# Computed band gaps for a set of crystals that contain oxygen

Listed below are 10 crystals that contain oxygen together with their band gaps, as calculated with PBE in CP2K. Before these calculations, all structures were relaxed with LDA. The mean atomic mass is included for reference. It comes from the formula, not from the calculations.

```
crystal	structure	mean atomic mass (u)	band gap (eV)
AlInO3	R3c	37.96	2.68
Li2TaNbO6	P4/mmm	38.37	1.63
ScAlIn2O6	Cm	39.76	2.58
HfNbSiGeO8	I-4m2	41.68	0.00
HfSiO4	I4_1md	45.10	3.42
NaTaO3	P4/mbm	50.39	2.41
Re3MoO12	Im-3m	52.91	0.00
Rb2TaNbO6	P4/mmm	54.08	1.55
Ta2O5	Pmmn	63.13	2.20
ZrHf2Pb3O9	P4/mmm	80.92	2.42
```

No clear connection between the mean atomic mass and the band gap emerges from these data. A useful split is between the 3 crystals that contain niobium and the others. The mean band gap is 1.06 eV for the former and 2.24 eV for the latter.